Calculated lattice parameter a, formation energy and minimum direct gap across crystals of space group F-43m that contain oxygen

Using PBEsol in ABINIT, we calculated the lattice parameter a, formation energy and minimum direct gap of 7 crystals of space group F-43m that contain oxygen, and the results are listed below. The column for mean atomic mass is taken from the formula of each crystal, not from the calculations.

| crystal | a (Å) | formation energy (eV/atom) | mean atomic mass (u) | minimum direct gap (eV) |
|---|---|---|---|---|
| Mg4HfSiO8 | 8.37 | -2.9214 | 30.84 | 4.37 |
| Mg4TiSiO8 | 8.23 | -2.8884 | 21.51 | 4.71 |
| ZnGa4CdO8 | 8.50 | -1.7772 | 41.76 | 2.06 |
| ZnAl4CdO8 | 8.24 | -2.6029 | 29.55 | 3.27 |
| ZnIn4CdO8 | 9.07 | -1.5121 | 54.65 | 1.14 |
| Sc4ZnCdO8 | 8.82 | -2.9459 | 34.69 | 3.07 |
| MgSc4CdO8 | 8.84 | -3.1308 | 31.75 | 3.61 |

At the top end of the lattice parameter a range sits ZnIn4CdO8 with 9.07 Å, and at the bottom end sits Mg4TiSiO8 with 8.23 Å. A larger lattice parameter a mostly comes with a higher mean atomic mass in this table, though not in every case.

Exceptions exist. For MgSc4CdO8, the lattice parameter a is 8.84 Å and the mean atomic mass 31.75 u, for ZnGa4CdO8 they are 8.50 Å and 41.76 u, so the lattice parameter a of MgSc4CdO8 is larger while its mean atomic mass is lower. Moving one element down its group gives the series ZnAl4CdO8 8.24 Å, ZnGa4CdO8 8.50 Å, ZnIn4CdO8 9.07 Å. The lattice parameter a increases at each step.

Whether every one of these crystals can be synthesised is not something these calculations answer, and a few are purely hypothetical.